Results for crystals of four elements: calculated formation energy and minimum direct gap

Listed below are the formation energy and minimum direct gap of 11 crystals of four elements, as obtained from calculations at the PBE level with CP2K 2026.2.

| crystal | structure | formation energy (eV/atom) | minimum direct gap (eV) |
|---|---|---|---|
| Na2TaNbO6 | C2 | -2.569 | 3.886 |
| La2ScGaO6 | P-6m2 | -2.978 | 3.146 |
| Y2ScAl2N5 | R3m | -1.326 | 2.499 |
| Zn2Al3InO8 | Cm | -2.243 | 2.088 |
| Ta2PbAs2O9 | I4/mmm | -1.819 | 2.014 |
| YBiTeO2 | I4mm | -1.918 | 1.410 |
| Mg2Zn5CdSe8 | R3m | -0.812 | 0.926 |
| MgZn3Cd2O6 | C222 | -1.440 | 0.495 |
| Zn3Cd4Te6Se | R3m | -0.579 | 0.420 |
| Ba2CaSn3O9 | Amm2 | -2.004 | 0.410 |
| Ge2Sn4Te5Se | P3m1 | -0.235 | 0.401 |

The largest minimum direct gap in the table belongs to Na2TaNbO6, with 3.886 eV. At the other end of the range lies Ge2Sn4Te5Se, with 0.401 eV. In the majority of cases, the crystals of higher formation energy are those of smaller minimum direct gap. An exception is Y2ScAl2N5. Its formation energy (-1.326 eV/atom) is higher than that of Ba2CaSn3O9 (-2.004 eV/atom), yet its minimum direct gap, 2.499 eV, is larger than the 0.410 eV of Ba2CaSn3O9. Taking separately the 3 crystals that contain selenium, one finds a mean minimum direct gap of 0.582 eV for them and of 1.994 eV for the rest.